Crystals of two elements: calculated effective electron mass, band gap and density

This entry collects effective electron mass, band gap and density for 9 crystals of two elements. The values come from PBE calculations carried out in VASP. The mean atomic mass column is derived from the formula, not from the calculations. The band gaps here come from PBE, which usually underestimates them compared with measurement.

| crystal | structure | electron mass (mₑ) | band gap (eV) | density (g/cm³) | mean atomic mass (u) |
|---|---|---|---|---|---|
| SiO2 | Pna2_1 | 0.55 | 5.610 | 2.138 | 20 |
| Si3N4 | P6_3/m | 0.50 | 4.248 | 3.134 | 20 |
| Si7Ge | I-42m | 0.33 | 0.516 | 2.688 | 34 |
| Ge3C5 | P-43m | 0.34 | 1.012 | 5.483 | 35 |
| YF3 | Fm-3m | 0.90 | 5.716 | 5.566 | 36 |
| Nb3N5 | Cmcm | 0.39 | 0.787 | 5.584 | 44 |
| Zr3N4 | Fd-3m | 0.26 | 0.613 | 5.692 | 47 |
| CsBr | rock salt | 0.39 | 4.259 | 3.497 | 106 |
| CdSb2 | Pna2_1 | 0.11 | 0.546 | 5.303 | 119 |

YF3 has the largest effective electron mass in the table, at 0.90 mₑ, while CdSb2 has the smallest, at 0.11 mₑ. The band gap and the effective electron mass tend to go up and down together across the table. The tendency does not hold for Si3N4 and CsBr. Although Si3N4 has a larger effective electron mass (0.50 mₑ, against 0.39 mₑ for CsBr), its band gap of 4.248 eV is smaller than the 4.259 eV of CsBr.